## Table of distance to the site's neighbours, change in volume per atom and maximum gap near the Fermi level for zinc-doped crystals

For 9 zinc-doped crystals I computed distance to the site's neighbours, change in volume per atom and maximum gap near the Fermi level at the r2SCAN level in the unnamed code. The table gives the values.

| crystal | crystal structure | defect | mean distance to neighbours (Å) | change in volume (%) | max. gap near the Fermi level (eV) |
|---|---|---|---|---|---|
| Li2ScInO4 | I-4m2 | Zn-doped, cell of 32 atoms | 2.1240 | 2.1 | 2.95 |
| LiO | P6_3/mmc | Zn-doped, cell of 72 atoms | 2.0969 | 1.0 | 1.72 |
| CdCuAgSiSe4 | I-4 | Zn-doped, cell of 32 atoms | 2.5436 | -1.3 | 0.65 |
| GaAlN2 | Cm | Zn-doped, cell of 36 atoms | 1.9994 | 0.3 | 3.31 |
| GaInCu2O4 | P-3m1 | Zn-doped, cell of 32 atoms | 1.9076 | 1.1 | 0.40 |
| Li2CdGeSe4 | I-42m | Zn-doped, cell of 40 atoms | 2.4921 | -1.2 | 1.85 |
| GaAgTe2 | I-42d | Zn-doped, cell of 32 atoms | 2.6366 | -0.5 | 0.79 |
| Ga3InS6 | R3 | Zn-doped, cell of 40 atoms | 2.5506 | -1.1 | 1.05 |
| AgInTe2 | I-42d | Zn-doped, cell of 32 atoms | 2.6586 | -1.8 | 0.63 |

- I find the largest distance to the site's neighbours for Zn-doped AgInTe2 (2.6586 Å) and the smallest for Zn-doped GaInCu2O4 (1.9076 Å).
- Crystals with a larger distance to the site's neighbours mostly have a smaller change in volume per atom.
- An exception is Zn-doped Li2ScInO4: its distance to the site's neighbours (2.1240 Å) is larger than that of Zn-doped GaAlN2 (1.9994 Å), yet its change in volume per atom (2.1 %) is larger than that of Zn-doped GaAlN2 (0.3 %).
- I also find the tendency broken by Zn-doped GaAgTe2 and Zn-doped CdCuAgSiSe4. The distance to the site's neighbours of Zn-doped GaAgTe2 is larger, 2.6366 Å compared with 2.5436 Å, but its change in volume per atom of -0.5 % is larger than the -1.3 % of Zn-doped CdCuAgSiSe4.
- Averaged over the 3 crystals that contain oxygen, the distance to the site's neighbours is 2.0428 Å, against 2.4802 Å for the remaining ones.